The following table presents the ionisation energy, band gap and electron affinity of 13 films with (001) faces, as calculated with LDA using VASP 6.6.1. Prior to these calculations, the structures were relaxed with PBEsol.

```
crystal         crystal structure                   film  ionisation energy (eV)  band gap (eV)  electron affinity (eV)
SiGe(001)                    Pmma       11.1 Å, H-capped                     4.9           1.00                     3.9
Ir2SbAsS2(001)               P2_1                  5.9 Å                     5.1           0.38                     4.7
Si(001)                   diamond        4.1 Å, H-capped                     5.7           2.05                     3.7
InS(001)                     Pnnm                  7.9 Å                     5.7           1.16                     4.6
Na4SnS4(001)              P-42_1c                 13.9 Å                     6.1           1.95                     4.1
PbI2(001)                  rutile                  4.7 Å                     6.3           2.46                     3.8
TiO2(001)                I4_1/amd                 14.3 Å                     6.6           1.32                     5.2
LiAlO2(001)              P4_12_12                 11.0 Å                     6.6           3.83                     2.8
ZrO2(001)                  P2_1/c                  5.2 Å                     7.4           3.86                     3.6
MgTa2O6(001)             P4_2/mnm                  4.6 Å                     7.7           1.47                     6.2
CaMoO4(001)                     –  8 Å, O at the surface                     7.8           3.30                     4.5
AlPO4(001)                   P2_1                 13.4 Å                     8.1           4.54                     3.6
NaAsF6(001)                 Fm-3m                  8.1 Å                    10.2           5.12                     5.0
```

Crystals with a higher ionisation energy generally have a larger band gap as well, although the relation is not strict. A counterexample is provided by TiO2(001) and Si(001). With an ionisation energy of 6.6 eV, TiO2(001) exceeds the 5.7 eV of Si(001) in this respect, yet its band gap is smaller: 1.32 eV, as opposed to 2.05 eV for Si(001). Among the crystals in the table, NaAsF6(001) has the highest ionisation energy, at 10.2 eV, and SiGe(001) has the lowest ionisation energy, at 4.9 eV.